Here we compare 9 crystals of space group P-4m2 that contain arsenic by their volume per atom and Poisson's ratio. The values are not measured but calculated, with SevenNet-0 in SevenNet. Note the difference in kind: the mean atomic mass comes from the formula, not from the calculations.

```json
[
  {"crystal": "In2SbAs", "mean atomic mass (u)": 107, "volume per atom (Å³)": 33.0, "Poisson's ratio": 0.3533},
  {"crystal": "Ga2AsP", "mean atomic mass (u)": 61, "volume per atom (Å³)": 22.1, "Poisson's ratio": 0.3094},
  {"crystal": "Al3CuAs2Se2", "mean atomic mass (u)": 57, "volume per atom (Å³)": 22.8, "Poisson's ratio": 0.3197},
  {"crystal": "Al2Ga4As3P3", "mean atomic mass (u)": 54, "volume per atom (Å³)": 22.2, "Poisson's ratio": 0.3086},
  {"crystal": "B2SbAs", "mean atomic mass (u)": 55, "volume per atom (Å³)": 16.1, "Poisson's ratio": 0.3171},
  {"crystal": "AlInAs2", "mean atomic mass (u)": 73, "volume per atom (Å³)": 26.5, "Poisson's ratio": 0.3107},
  {"crystal": "In2BiAs", "mean atomic mass (u)": 128, "volume per atom (Å³)": 34.7, "Poisson's ratio": 0.3786},
  {"crystal": "Al2AsP", "mean atomic mass (u)": 40, "volume per atom (Å³)": 22.1, "Poisson's ratio": 0.3102},
  {"crystal": "ZnGeAs2", "mean atomic mass (u)": 72, "volume per atom (Å³)": 23.6, "Poisson's ratio": 0.3594}
]
```

- Of all the crystals listed, In2BiAs has the highest Poisson's ratio (0.3786) and Al2Ga4As3P3 the lowest (0.3086).
- On the whole, the mean atomic mass is higher where the Poisson's ratio is higher, though the tendency is not without exceptions.
- The tendency has exceptions. One is Al3CuAs2Se2, which has a higher Poisson's ratio than AlInAs2 (0.3197 against 0.3107) but a mean atomic mass of 57 u, lower than the 73 u of AlInAs2.
- B2SbAs and Ga2AsP also run against the tendency. Although the Poisson's ratio of B2SbAs is higher (0.3171, compared with 0.3094 for Ga2AsP), its mean atomic mass is lower, at 55 u as opposed to 61 u.
- The 4 crystals that contain aluminium have a mean Poisson's ratio of 0.3123, the others one of 0.3436.